We calculated isotopically pure lattice thermal conductivity at 300 K and volume per atom for 6 crystals that contain boron. All values come from PET-OMAD-S calculations carried out in UPET.

| crystal | structure | lattice thermal conductivity at 300 K, single isotopes (W/(m K)) | volume per atom (Å³) |
|---|---|---|---|
| B3AsN2 | I-4m2 | 115.13 | 8.10 |
| BNO4 | I-4 | 76.47 | 8.08 |
| Al2BAs3 | Imm2 | 53.38 | 19.52 |
| Al2BP3 | I-4m2 | 48.95 | 17.21 |
| AlBSbAs | R3m | 15.82 | 20.47 |
| In2BP3 | I-4m2 | 13.51 | 20.02 |

In volume per atom, the table spans from BNO4, at 8.08 Å³, up to AlBSbAs, at 20.47 Å³. In most pairs of crystals, the one with the higher isotopically pure lattice thermal conductivity at 300 K has the smaller volume per atom.

The comparison of B3AsN2 with BNO4 runs against the tendency: the isotopically pure lattice thermal conductivity at 300 K of B3AsN2 is higher (115.13 W/(m K) against 76.47 W/(m K)), whereas its volume per atom is larger (8.10 Å³ against 8.08 Å³). Of the crystals in the table, 3 contain aluminium. Their mean volume per atom is 19.07 Å³, against 12.07 Å³ for the others.